**The volume per atom and minimum optical phonon frequency of crystals of space group P4mm, as calculated**

For 13 crystals of space group P4mm, the volume per atom and minimum optical phonon frequency were calculated with PET-OMat-S, using UPET, and are collected in the following table.

| crystal | volume per atom (Å³) | min. optical phonon at Γ (cm⁻¹) |
|---|---|---|
| Al3NiCuPt | 13.365 | 83.2 |
| TiTaAlRu | 16.005 | 117.5 |
| ScNbGe2Te2 | 21.105 | 87.5 |
| K2Mg2BiSb | 33.675 | 60.9 |
| MnFe2Ni | 10.785 | 153.0 |
| NbCoMo2O10 | 14.601 | -61.0 |
| TiTaNb2N4 | 10.677 | 80.8 |
| FeCoNi2 | 11.017 | 123.7 |
| InCoCu2 | 13.770 | 121.4 |
| PbTiO3 | 14.045 | 93.9 |
| Fe2Cu2SbAs | 14.893 | 85.8 |
| MnFe4Co2Ni3 | 11.103 | 64.1 |
| Sc2V2SiGe | 16.917 | 132.7 |

The volume per atom ranges from 10.677 Å³ for TiTaNb2N4 to 33.675 Å³ for K2Mg2BiSb. No clear tendency is found when the volume per atom is compared with the minimum optical phonon frequency in this set. In the table of phonon frequencies, a negative value should be read as an imaginary frequency. Where one appears, the structure is not stable in the form that was computed.